## Crystals that contain zirconium: c-axis Drude plasma energy and elastic constant C33

This table covers 8 crystals that contain zirconium. For each of them it gives the c-axis Drude plasma energy and elastic constant C33. The values come from PBE calculations run in VASP.

```
crystal   structure  c-axis Drude plasma energy (eV)  C33 (GPa)
Zr2Zn        I4/mmm                            3.607        110
ZrH2         I4/mmm                            3.703        151
ZrWGe          P3m1                            3.289        228
ZrHfGe2      P4/mmm                            2.594        268
ZrB2         P6/mmm                            4.237        433
ZrTiC2       P4/mmm                            3.353        478
ZrHfC2       P4/mmm                            3.237        485
Zr2HfCN2       I4mm                            4.528        505
```

Zr2HfCN2 has the highest c-axis Drude plasma energy of the table, 4.528 eV. ZrHfGe2 has the lowest, 2.594 eV. No clear tendency links the elastic constant C33 to the c-axis Drude plasma energy here.